Calculations with r2SCAN in the unnamed plane-wave code gave the formation energy, band gap, mean nearest-neighbour distance and net spin moment per atom of 10 crystals that contain gadolinium, which are collected in this table.

```
crystal	formation energy (eV/atom)	band gap (eV)	mean nearest-neighbour distance (Å)	net moment per atom (μB)
GdB3C3 (R3m)	-0.20	0.5	1.6652	1.0
GdGa3O6 (C2/m)	-2.40	3.1	1.8993	0.7
GdY3Al4O12 (Pm)	-3.63	5.1	1.9740	0.3
GdY3Ga4O12 (Pm)	-2.99	4.8	2.0324	0.3
GdY3Cu2O8 (Amm2)	-2.94	0.3	2.1081	0.5
Gd3YSc4O12 (Pm)	-3.82	4.5	2.1238	1.1
Gd2SbO2 (I4/mmm)	-2.89	0.0	2.5100	2.8
Gd2BiO2 (I4/mmm)	-2.86	0.0	2.5248	2.8
GdYGe2 (Amm2)	-0.95	0.0	2.8344	1.8
NaGdInHg (P4/nmm)	-0.38	0.0	3.1769	1.8
```

Where the band gap was larger, the net spin moment per atom was usually smaller. Gd3YSc4O12 and GdY3Cu2O8 went against this. With a band gap of 4.5 eV, Gd3YSc4O12 exceeded GdY3Cu2O8, at 0.3 eV, yet the net spin moment per atom of Gd3YSc4O12 was 1.1 μB and thus larger than the 0.5 μB of GdY3Cu2O8. Averaged over the 7 crystals that contain oxygen, the band gap was 2.5 eV. For the rest it was 0.2 eV.